## Point defects in crystals that contain gallium, calculated outward shift of the neighbours, maximum shift of a host atom and defect formation energy

UPET calculations with PET-OMAD-S gave the outward shift of the neighbours, maximum shift of a host atom and defect formation energy of the 11 point defects in crystals that contain gallium tabulated below.

```
crystal      crystal structure                                             defect  mean outward shift of neighbours (Å)  max. shift of a host atom (Å)  defect formation energy (eV)
AlGaAsN                    R3m                Al-on-Ga antisite, cell of 28 atoms                                -0.018                          0.038                          -0.6
AlGa2As3                  Imm2                Al-on-Ga antisite, cell of 30 atoms                                 0.002                          0.004                          -0.2
AlGa5As6                  P3m1  Al-on-Ga antisite (site 3 of 5), cell of 36 atoms                                 0.004                          0.005                          -0.2
Ga8SbAs6P                 Pmm2   P-on-As antisite (site 3 of 3), cell of 32 atoms                                -0.073                          0.074                          -0.1
GaInSb2                    R3m  In-on-Ga antisite (site 1 of 2), cell of 32 atoms                                 0.109                          0.111                           0.1
GaIn                 CsCl type                       In vacancy, cell of 31 atoms                                -0.596                          1.205                           0.5
GaSb3Te4Se2                  –  Te vacancy (site 1 of 4), sheet, cell of 19 atoms                                 0.220                          0.333                           1.0
Ga4InSb5                   R3m  Ga-on-Sb antisite (site 3 of 5), cell of 30 atoms                                -0.175                          0.193                           1.2
Ga6SbAsP4                 C222   P-on-Ga antisite (next to 4 P), cell of 48 atoms                                -0.111                          0.126                           2.1
Ga5SbAs4                    Cm         As vacancy (site 2 of 4), cell of 29 atoms                                -0.237                          0.671                           2.9
Ga5InAs4P2                  Pm         Ga vacancy (site 3 of 5), cell of 23 atoms                                -0.180                          0.353                           3.5
```

The defect formation energy is highest for the Ga vacancy in Ga5InAs4P2 and lowest for the Al-on-Ga antisite in AlGaAsN, at 3.5 eV and -0.6 eV. As a rule, the defect formation energy is higher where the maximum shift of a host atom is larger. The In vacancy in GaIn is an exception: its maximum shift of a host atom is larger than that of the P-on-Ga antisite in Ga6SbAsP4 (1.205 Å against 0.126 Å), yet its defect formation energy is lower (0.5 eV against 2.1 eV). Of the crystals, 3 contain aluminium. Their mean defect formation energy is -0.3 eV, against 1.4 eV for the rest. Each defect is neutral, and its energy is for exchange of atoms with the pure elements.